**Maximum gap near the Fermi level and substitution energy of indium-doped crystals**

Calculated values of the maximum gap near the Fermi level and substitution energy for 11 indium-doped crystals are summarized below. The calculations used PBEsol as implemented in VASP 6.6.1.

```
crystal    crystal structure                                                              defect  max. gap near the Fermi level (eV)  substitution energy (eV)
ZrHfO4                  Pban                                          In-doped, cell of 24 atoms                                 3.9                      8.26
PbTiO3                  P4mm                                          In-doped, cell of 30 atoms                                 2.0                      6.30
AlGaB2N4                  Cm                                          In-doped, cell of 32 atoms                                 3.2                      3.04
ScZnAlO4                 R3m  In-doped, −3% biaxial strain in the (0001) plane, cell of 28 atoms                                 2.5                      1.97
MgCdS2                  P3m1                                          In-doped, cell of 36 atoms                                 1.7                      1.08
ZnCdTe2                 P3m1                                          In-doped, cell of 36 atoms                                 0.6                      0.99
Al2AsP                  P3m1                                          In-doped, cell of 36 atoms                                 1.5                      0.74
GeSnN2                  Ima2                                          In-doped, cell of 32 atoms                                 0.3                      0.64
GaAlAs2                  R3m                                          In-doped, cell of 28 atoms                                 0.7                      0.57
Mg2ZnCdO4               Amm2                                          In-doped, cell of 32 atoms                                 1.2                      0.40
ZnHgS2                  P3m1                                          In-doped, cell of 32 atoms                                 0.3                     −0.39
```

The substitution energy and the maximum gap near the Fermi level broadly rise together: a higher substitution energy usually goes with a larger maximum gap near the Fermi level. In-doped ZnCdTe2 runs against this trend. Its substitution energy is higher than that of In-doped Mg2ZnCdO4 (0.99 eV against 0.40 eV), yet its maximum gap near the Fermi level is smaller (0.6 eV against 1.2 eV). The values of the substitution energy span a range between In-doped ZnHgS2, at −0.39 eV, and In-doped ZrHfO4, at 8.26 eV.